For 10 oxygen interstitials, the maximum shift of a host atom and defect formation energy given below were calculated with SevenNet-0, using SevenNet.

| crystal | crystal structure | defect | max. shift of a host atom (Å) | defect formation energy (eV) |
|---|---|---|---|---|
| Si5GeN8 | Pm | O interstitial, cell of 29 atoms | 0.192 | 1.92 |
| CuO | P4_2/mmc | O interstitial, cell of 33 atoms | 0.686 | 1.56 |
| HfO2 | Pbca | O interstitial, cell of 25 atoms | 0.759 | 1.29 |
| Cu4O3 | I4_1/amd | O interstitial, cell of 29 atoms | 0.239 | 0.95 |
| InP | zinc blende | O interstitial, cell of 33 atoms | 0.630 | -0.98 |
| KLiTe | P4/nmm | O interstitial, −1% biaxial strain in the (001) plane, cell of 25 atoms | 0.483 | -1.14 |
| In4AsP3 | R-3m | O interstitial, cell of 33 atoms | 0.682 | -1.54 |
| GaB6As | C2 | O interstitial, cell of 33 atoms | 0.456 | -1.60 |
| Na2AuSn | F-43m | O interstitial, cell of 33 atoms | 0.913 | -1.68 |
| Al2PN | R3m | O interstitial, −1.5% biaxial strain in the (0001) plane, cell of 29 atoms | 0.610 | -2.31 |

In this table the maximum shift of a host atom and the defect formation energy show no clear relation. For the 3 crystals that contain oxygen, the defect formation energy averages 1.27 eV. The remaining crystals average -1.05 eV. The O interstitial in CuO and the O interstitial in In4AsP3 differ little in maximum shift of a host atom, 0.686 Å compared with 0.682 Å, but considerably in defect formation energy, 1.56 eV compared with -1.54 eV. The defects considered are neutral. Their energies are given with respect to exchange of atoms with the pure elements.